## Minimum direct gaps of crystals of space group P3m1

For this exercise we take 11 crystals of space group P3m1 and tabulate their minimum direct gaps, values that were calculated with HSE06@PBE using GPAW 26.7.0. The calculations were done on structures relaxed beforehand with a separate method, PBE+D3(BJ). Unlike the other columns, the mean atomic mass needs no calculation of this kind, since it follows from the formula.

| crystal | mean atomic mass (u) | minimum direct gap (eV) |
|---|---|---|
| LiAsO2 | 28.46 | 3.107 |
| LiPO2 | 17.48 | 3.038 |
| AlGaSeS | 51.93 | 2.520 |
| LiSbO2 | 40.17 | 2.396 |
| Zr2HfSeS5 | 66.69 | 2.076 |
| Al3Ga5Se6S2 | 60.47 | 1.816 |
| WMoSe3S | 91.46 | 1.811 |
| Al3Ga5Te8 | 90.65 | 1.509 |
| W2Te3Se | 138.24 | 1.408 |
| GaInTe2 | 109.94 | 0.812 |
| In8Te2Se5S | 100.04 | 0.770 |

The minimum direct gap and the mean atomic mass tend to move in opposite directions: where the minimum direct gap is larger, the mean atomic mass is usually lower. W2Te3Se and In8Te2Se5S go against this tendency. W2Te3Se has the larger minimum direct gap (1.408 eV against 0.770 eV), yet its mean atomic mass is higher: 138.24 u against 100.04 u. Averaging the minimum direct gap over the 4 crystals that contain tellurium gives 1.125 eV, compared with 2.395 eV for the rest.